## Band gap and effective electron mass of crystals of three elements

Calculated band gap and effective electron mass of 11 crystals of three elements (AM05, SIESTA). All calculations used structures relaxed earlier with PBEsol.

| crystal | band gap (eV) | electron mass (mₑ) |
|---|---|---|
| Si2CO6 (C222) | 6.08 | 0.67 |
| SrHfO3 (Imma) | 3.96 | 0.56 |
| AlGaO3 (R32) | 3.94 | 0.33 |
| GaAl3N4 (C2/m) | 2.91 | 0.38 |
| AlGa2N3 (Cm) | 2.68 | 0.22 |
| Sc2GaN3 (P3m1) | 2.36 | 0.32 |
| SrSnO3 (Imma) | 1.72 | 0.35 |
| Sr3ReH7 (P6_3/mmc) | 1.05 | 0.92 |
| Y5GaN6 (P-6m2) | 1.01 | 0.36 |
| Al2BP3 (I-4m2) | 0.77 | 0.33 |
| ScNiSb (half-Heusler) | 0.34 | 0.85 |

Effective electron mass and band gap show no clear relation in this table. The largest effective electron mass belongs to Sr3ReH7, at 0.92 mₑ. The smallest effective electron mass belongs to AlGa2N3, at 0.22 mₑ. The mean effective electron mass is 0.32 mₑ among the 5 crystals that contain gallium and 0.61 mₑ among the others.